Table of mean nearest-neighbour distance, shear modulus, Debye temperature and Poisson's ratio for crystals of four elements

The following table covers 17 crystals of four elements. The mean nearest-neighbour distance, shear modulus, Debye temperature and Poisson's ratio given there were calculated in UPET 0.3.1 with PET-OMat-S.

```json
[
  {"crystal": "Al2GaInN4", "structure": "P-42m", "mean nearest-neighbour distance (Å)": 1.960, "shear modulus (GPa)": 97.0, "elastic Debye temperature (K)": 631.4, "Poisson's ratio": 0.25},
  {"crystal": "Si4GePb2C5", "structure": "Cm", "mean nearest-neighbour distance (Å)": 1.999, "shear modulus (GPa)": 87.8, "elastic Debye temperature (K)": 504.1, "Poisson's ratio": 0.22},
  {"crystal": "Y3Al3In2N8", "structure": "Pm", "mean nearest-neighbour distance (Å)": 2.025, "shear modulus (GPa)": 53.1, "elastic Debye temperature (K)": 447.8, "Poisson's ratio": 0.32},
  {"crystal": "B5SbAs3P", "structure": "R3m", "mean nearest-neighbour distance (Å)": 2.066, "shear modulus (GPa)": 109.7, "elastic Debye temperature (K)": 631.7, "Poisson's ratio": 0.16},
  {"crystal": "FeCoNi6B4", "structure": "Amm2", "mean nearest-neighbour distance (Å)": 2.119, "shear modulus (GPa)": 99.0, "elastic Debye temperature (K)": 567.1, "Poisson's ratio": 0.32},
  {"crystal": "Sc2AlGaN4", "structure": "Pmmm", "mean nearest-neighbour distance (Å)": 2.166, "shear modulus (GPa)": 146.0, "elastic Debye temperature (K)": 828.7, "Poisson's ratio": 0.21},
  {"crystal": "ZrHfTaN3", "structure": "P2_1/m", "mean nearest-neighbour distance (Å)": 2.225, "shear modulus (GPa)": 111.5, "elastic Debye temperature (K)": 452.7, "Poisson's ratio": 0.32},
  {"crystal": "Zn2AlAgS4", "structure": "I-42m", "mean nearest-neighbour distance (Å)": 2.333, "shear modulus (GPa)": 26.8, "elastic Debye temperature (K)": 317.0, "Poisson's ratio": 0.32},
  {"crystal": "CoIrSiGe", "structure": "Pmm2", "mean nearest-neighbour distance (Å)": 2.403, "shear modulus (GPa)": 73.2, "elastic Debye temperature (K)": 363.9, "Poisson's ratio": 0.32},
  {"crystal": "Al3Ga3As4P2", "structure": "Cm", "mean nearest-neighbour distance (Å)": 2.427, "shear modulus (GPa)": 41.8, "elastic Debye temperature (K)": 378.2, "Poisson's ratio": 0.24},
  {"crystal": "HfPtRuSi2", "structure": "I-4m2", "mean nearest-neighbour distance (Å)": 2.480, "shear modulus (GPa)": 83.7, "elastic Debye temperature (K)": 363.1, "Poisson's ratio": 0.31},
  {"crystal": "Al2NiCu4Ag", "structure": "R3m", "mean nearest-neighbour distance (Å)": 2.510, "shear modulus (GPa)": 31.8, "elastic Debye temperature (K)": 293.1, "Poisson's ratio": 0.39},
  {"crystal": "Al3NiCuIr", "structure": "P4mm", "mean nearest-neighbour distance (Å)": 2.550, "shear modulus (GPa)": 76.4, "elastic Debye temperature (K)": 425.9, "Poisson's ratio": 0.29},
  {"crystal": "NiCu4AgBi2", "structure": "Pm", "mean nearest-neighbour distance (Å)": 2.568, "shear modulus (GPa)": 25.2, "elastic Debye temperature (K)": 204.6, "Poisson's ratio": 0.37},
  {"crystal": "TaW3Si7Ge", "structure": "Cm", "mean nearest-neighbour distance (Å)": 2.634, "shear modulus (GPa)": 148.2, "elastic Debye temperature (K)": 528.6, "Poisson's ratio": 0.20},
  {"crystal": "Rb2Li2SeS", "structure": "P2_1/m", "mean nearest-neighbour distance (Å)": 2.823, "shear modulus (GPa)": 14.5, "elastic Debye temperature (K)": 238.7, "Poisson's ratio": 0.23},
  {"crystal": "Hg3SnTe2S2", "structure": "P4/mmm", "mean nearest-neighbour distance (Å)": 2.913, "shear modulus (GPa)": 15.4, "elastic Debye temperature (K)": 154.7, "Poisson's ratio": 0.35}
]
```

There is a general tendency for the mean nearest-neighbour distance to be smaller where the Debye temperature is higher. This does not hold for TaW3Si7Ge and Zn2AlAgS4. The Debye temperature of TaW3Si7Ge is higher, at 528.6 K against 317.0 K, but its mean nearest-neighbour distance is larger, at 2.634 Å against 2.333 Å. Another exception is Sc2AlGaN4, whose Debye temperature of 828.7 K is higher than that of Si4GePb2C5 (504.1 K), while its mean nearest-neighbour distance (2.166 Å) is nonetheless larger than the value for Si4GePb2C5 (1.999 Å). The mean nearest-neighbour distance is largest for Hg3SnTe2S2 and smallest for Al2GaInN4, at 2.913 Å and 1.960 Å.